The table gives the net spin moment per atom, lattice parameter c, formation energy and volume per atom of 6 crystals of space group Pbam that contain bismuth, all of which I computed at the PBE level using VASP.

| crystal | net moment per atom (μB) | c (Å) | formation energy (eV/atom) | volume per atom (Å³) |
|---|---|---|---|---|
| Ba3Mn4Bi6Sb2 | 0.9 | 4.12 | -0.149 | 31.96 |
| Ca5V2Bi6 | 0.3 | 4.61 | -0.402 | 31.52 |
| Ca5Mn2Bi6 | 0.6 | 4.62 | -0.458 | 31.47 |
| Ca3Ni2Pd2Bi8 | 0.0 | 4.24 | -0.416 | 25.77 |
| Ca3Ni4Bi8 | 0.0 | 4.05 | -0.304 | 24.83 |
| La2CoNiBi | 0.2 | 4.17 | -0.444 | 23.83 |

I observe a tendency for the formation energy to decrease as the lattice parameter c increases, with some exceptions. An exception is found for Ca5V2Bi6 and La2CoNiBi: the lattice parameter c of Ca5V2Bi6 is larger (4.61 Å against 4.17 Å), yet its formation energy is higher (-0.402 eV/atom against -0.444 eV/atom). Ca5Mn2Bi6 shows the largest lattice parameter c in the table, 4.62 Å, while Ca3Ni4Bi8 shows the smallest, 4.05 Å. Averaged over the 3 crystals that contain nickel, the lattice parameter c is 4.15 Å. The remaining crystals average 4.45 Å. As is usual for PBE, the volumes here are likely a little too large, and the densities correspondingly a little too low.